### Density of states near the Fermi level and defect formation energy of sulfur vacancies

The table below lists 12 sulfur vacancies. For each crystal it gives the density of states near the Fermi level and defect formation energy. All values were calculated with PBE in GPAW.

| crystal | crystal structure | defect | DOS within 0.4 eV of the Fermi level (states/eV per atom) | defect formation energy (eV) |
|---|---|---|---|---|
| CuS2 | Pa-3 | S vacancy, cell of 23 atoms | 0.54 | 0.9 |
| Ni3S4 | Fd-3m | S vacancy, cell of 27 atoms | 0.58 | 1.1 |
| TaNbPdS6 | – | S vacancy (site 5 of 6), sheet, cell of 26 atoms | 0.26 | 1.4 |
| Pt3Bi2S2 | I2_13 | S vacancy, cell of 27 atoms | 0.31 | 1.6 |
| CuRh2S4 | spinel | S vacancy, cell of 27 atoms | 0.47 | 1.6 |
| V4GeS8 | F-43m | S vacancy (4-fold site), cell of 25 atoms | 0.49 | 1.6 |
| Co3S4 | Fd-3m | S vacancy, cell of 27 atoms | 0.70 | 1.8 |
| CuS | P6_3/mmc | S vacancy (5-fold site), cell of 35 atoms | 0.38 | 2.1 |
| NbSF2 | P4/mmm | S vacancy, cell of 31 atoms | 0.58 | 2.6 |
| Ta5AuS | F-43m | S vacancy, cell of 27 atoms | 0.61 | 3.1 |
| Hf2CS | R-3m | S vacancy, cell of 27 atoms | 0.31 | 3.2 |
| Hf2S | P6_3/mmc | S vacancy, cell of 23 atoms | 0.48 | 4.1 |

Does the defect formation energy depend on the density of states near the Fermi level here? The table gives no clear sign of it. The defect formation energy is highest for the S vacancy in Hf2S. Its value is 4.1 eV. The defect formation energy is lowest for the S vacancy in CuS2. Its value is 0.9 eV.

Two points about the defects. They carry no charge. Their energies are for atoms exchanged with the pure elements.